# Point defects in crystals that contain lead: calculated change in volume per atom, density of states near the Fermi level and distance to the site's neighbours

Calculations with PBE in the unnamed code provided the change in volume per atom, density of states near the Fermi level and distance to the site's neighbours of the 12 point defects in crystals that contain lead listed here.

```
crystal,crystal structure,defect,change in volume (%),DOS within 0.4 eV of the Fermi level (states/eV per atom),mean distance to neighbours (Å)
SrGe2PbO6,P4/mmm,"Y-doped, cell of 40 atoms",1.244,0.03,2.6507
Si5Sn2Pb,Cm,"Bi-doped, cell of 32 atoms",0.178,0.17,2.7672
Si4Ge4PbC,Imm2,12.5% Sb,4.737,0.20,2.6086
CdPbTe2,R-3m,25% Al,-1.801,0.20,2.9735
SiGe2Pb,R3m,"Sb-doped, cell of 28 atoms",2.445,0.21,2.8088
Li7Pb2,Cmmm,"Sb-doped, cell of 36 atoms",-0.730,0.22,3.1027
GePb3C2,P3m1,12.5% B,-0.197,0.23,2.3859
GaHg2PtPb2,R-3m,"Ge-doped, cell of 24 atoms",0.019,0.40,2.9616
ZnPb,CsCl type,"Mg-doped, cell of 32 atoms",0.496,0.47,3.2646
NbPb2,P6_222,11.1% Mo,-0.445,0.64,3.1487
Ti2CdPb,Pmmm,"Al-doped, cell of 32 atoms",-0.654,0.91,2.9752
La5Pb3,P6_3/mcm,"Al-doped, cell of 32 atoms",-0.614,1.13,3.5607
```

Crystals with a higher density of states near the Fermi level mostly have a larger distance to the site's neighbours as well. GePb3C2 with 12.5% B and CdPbTe2 with 25% Al run against this tendency. The density of states near the Fermi level is 0.23 states/eV per atom for GePb3C2 with 12.5% B and 0.20 states/eV per atom for CdPbTe2 with 25% Al, but the distance to the site's neighbours of GePb3C2 with 12.5% B, 2.3859 Å, is smaller than that of CdPbTe2 with 25% Al, 2.9735 Å.

A mean distance to the site's neighbours of 2.6135 Å is found for the 4 crystals that contain germanium, against 3.0943 Å for the remaining ones. The distance to the site's neighbours ranges from 2.3859 Å for GePb3C2 with 12.5% B to 3.5607 Å for Al-doped La5Pb3.